In this example, GPAW 26.7.0 and PBEsol were used to calculate the formation energy and mean nearest-neighbour distance for 16 crystals that contain yttrium, and the results are collected in the table below. Only the mean atomic mass is not calculated here. It is simply derived from the formula of each crystal.

| crystal | mean atomic mass (u) | formation energy (eV/atom) | mean nearest-neighbour distance (Å) |
|---|---|---|---|
| YBi3Se4 (Pm-3m) | 128.97 | -0.512 | 3.0056 |
| Y2Pt2SbAs (R3m) | 127.44 | -1.178 | 2.7546 |
| LuYMgOs (F-43m) | 119.60 | -0.127 | 2.9927 |
| YGaPt (P-62m) | 117.90 | -1.104 | 2.7508 |
| YAg2 (I4/mmm) | 101.55 | -0.356 | 2.9775 |
| YRhAs (I4_1md) | 88.91 | -1.104 | 2.6064 |
| YRu3Si2 (P6/mmm) | 74.71 | -0.659 | 2.5339 |
| Y4Mg2Ni2CuAg (Amm2) | 69.30 | -0.340 | 2.7559 |
| YZn5 (P6/mmm) | 69.30 | -0.317 | 2.6271 |
| LiY2MgNi (Cmmm) | 53.55 | -0.185 | 2.7705 |
| KY2CuS4 (Cmcm) | 51.09 | -1.741 | 2.5551 |
| Y2AgO4 (I4/mmm) | 49.95 | -2.549 | 2.1532 |
| SrYCo4C4 (F222) | 46.03 | -0.107 | 2.0564 |
| Y3Al2InN6 (P3m1) | 43.30 | -1.125 | 2.0566 |
| YSc2N3 (Immm) | 36.81 | -1.954 | 2.2534 |
| YAlO3 (Pnma) | 32.78 | -3.423 | 1.9732 |

Among these crystals, YBi3Se4 has the largest mean nearest-neighbour distance (3.0056 Å). The smallest value, 1.9732 Å, is found for YAlO3. As a general pattern, the mean nearest-neighbour distance tends to be larger where the mean atomic mass is higher. Some crystals may not follow it. Not every pair follows it. Compare YRhAs and LiY2MgNi: the mean atomic mass of YRhAs is 88.91 u, that of LiY2MgNi is 53.55 u, but for the mean nearest-neighbour distance we find 2.6064 Å for YRhAs and 2.7705 Å for LiY2MgNi, so the mean nearest-neighbour distance of YRhAs is smaller. Another counterexample comes from Y2Pt2SbAs and YAg2. If you look at the mean atomic mass, Y2Pt2SbAs has the higher value (127.44 u against 101.55 u). Now look at the mean nearest-neighbour distance. Here Y2Pt2SbAs has 2.7546 Å and YAg2 has 2.9775 Å, so the mean nearest-neighbour distance of Y2Pt2SbAs is smaller than that of YAg2.